**Table of crystals that contain gold with density, mean nearest-neighbour distance and Fermi velocity**

The numbers below are calculated, not measured: density, mean nearest-neighbour distance and Fermi velocity for 12 crystals that contain gold, obtained with LDA in Quantum ESPRESSO 7.5. The mean atomic mass is listed for reference. It is fixed by the composition, not computed.

```
crystal,density (g/cm³),mean nearest-neighbour distance (Å),mean Fermi velocity (×10⁵ m/s),mean atomic mass (u)
NiAu (CsCl type),16.0,2.58,2.669,127.8
LiAu (NiAs type),10.0,2.58,8.265,102.0
Cu3Au (Cu3Au type),13.1,2.59,8.582,96.9
ZnAu (CsCl type),14.7,2.68,15.369,131.2
AgAu2Sn (P-6m2),12.6,2.73,7.816,155.1
AuHg (NiAs type),15.5,2.75,11.619,198.8
LiAu3 (Cu3Au type),16.2,2.79,7.298,149.5
Au2BiSb (P4/mmm),13.4,2.80,8.786,181.2
Au3Pd (Cu3Au type),18.2,2.82,9.431,174.3
HfAu2 (I4/mmm),18.2,2.85,3.011,190.8
ZrAu2 (I4/mmm),15.1,2.86,2.505,161.7
Hf2Au (I4/mmm),15.9,2.91,5.069,184.7
```

Mean atomic mass and mean nearest-neighbour distance broadly move in the same direction in this set: a higher mean atomic mass tends to come with a larger mean nearest-neighbour distance. Compare AuHg with ZrAu2. Although AuHg has the higher mean atomic mass, 198.8 u against 161.7 u, its mean nearest-neighbour distance of 2.75 Å is smaller than that of ZrAu2, 2.86 Å.